# A table of point defects in crystals that contain molybdenum: density of states near the Fermi level, change in volume per atom and distance to the site's neighbours

The table brings together 14 point defects in crystals that contain molybdenum and their density of states near the Fermi level, change in volume per atom and distance to the site's neighbours, every figure the result of a calculation with r2SCAN, run in VASP.

| crystal | crystal structure | defect | DOS within 0.4 eV of the Fermi level (states/eV per atom) | change in volume (%) | mean distance to neighbours (Å) |
|---|---|---|---|---|---|
| Mo3Sb7 | Im-3m | 3.57% Sn | 0.8 | 0.04 | 2.972 |
| WMo2 | C2/m | 25% Pb | 0.6 | 6.67 | 2.855 |
| Al5CuMo2 | P4/mmm | 5% Hg | 0.2 | 1.31 | 2.796 |
| RuMo | WC type | W-doped, cell of 36 atoms | 0.9 | 0.08 | 2.744 |
| W3MoSi8 | Cmmm | Al-doped, cell of 24 atoms | 0.2 | 0.61 | 2.633 |
| Nb3Mo3C5N | P31m | 11.1% Bi | 0.4 | 1.96 | 2.475 |
| W3Mo2P3C2 | P3m1 | 16.7% Ta | 0.3 | 0.62 | 2.374 |
| WMoN2 | P6_3/mmc | Cl-doped, cell of 32 atoms | 0.4 | 3.18 | 2.365 |
| ZrMoN2 | P-6 | 11.1% Pb | 0.3 | 1.44 | 2.357 |
| ZrAlMoN3 | I4mm | 16.7% S | 0.3 | 8.56 | 2.317 |
| WMo7N8 | P2/m | 12.5% O | 0.5 | 0.76 | 2.251 |
| Ta3Mo3N4 | P4mm | 25% O | 0.3 | 0.37 | 2.228 |
| WMo6C7 | P-6m2 | 16.7% V | 0.3 | -1.43 | 2.148 |
| TiMoN | I-4m2 | 25% C, +0.8% biaxial strain in the (001) plane | 0.6 | 1.77 | 2.110 |

The distance to the site's neighbours spans the range from 2.110 Å for TiMoN with 25% C to 2.972 Å for Mo3Sb7 with 3.57% Sn. Knowing the density of states near the Fermi level of a crystal in this table tells one little about its distance to the site's neighbours. A mean distance to the site's neighbours of 2.300 Å for the 7 crystals that contain nitrogen compares with 2.646 Å for all the others.